Calculated elastic constant C44 and longitudinal speed of sound of crystals of space group Pm-3m

For 18 crystals of space group Pm-3m, the elastic constant C44 and longitudinal speed of sound were computed with PET-OMat-S. The program used was UPET. The table summarises the results.

```
crystal   C44 (GPa)  longitudinal speed of sound (km/s)
Sn3PbS4        14.2                               3.980
Sc3SnC         74.0                               6.629
Sr3AsBr3       13.9                               3.748
HfTa3C4       150.8                               6.216
Mn3GaC         62.5                               5.966
Zr3WN4         73.4                               6.657
Nb4CN3         69.9                               7.331
Ti3TlN         36.4                               4.816
HfCo3C         44.1                               5.300
La3AlGe        14.1                               3.828
Sr3PCl3        16.0                               4.610
Sr4TeSe3       19.5                               4.010
YSc3N          37.4                               5.090
Sc3BBi         53.2                               5.306
SrCo3O4        60.3                               6.213
ZnNi3C         40.9                               6.023
Sc3InC         81.1                               6.636
InFe3C         82.1                               5.489
```

The elastic constant C44 ranges from 13.9 GPa for Sr3AsBr3 to 150.8 GPa for HfTa3C4. In most cases, a crystal whose longitudinal speed of sound is higher also has an elastic constant C44 that is higher. Not every crystal fits this picture. For Nb4CN3 the longitudinal speed of sound is 7.331 km/s, which is higher than the 6.216 km/s of HfTa3C4, but for HfTa3C4 the elastic constant C44 is 150.8 GPa, and that of Nb4CN3, 69.9 GPa, is lower. Averaged over the 8 crystals that contain carbon, the elastic constant C44 comes to 75.7 GPa, compared with 33.8 GPa for the others. For HfTa3C4 the longitudinal speed of sound is 6.216 km/s and for SrCo3O4 it is 6.213 km/s, almost the same value. The elastic constant C44, on the other hand, is 150.8 GPa for HfTa3C4 and 60.3 GPa for SrCo3O4.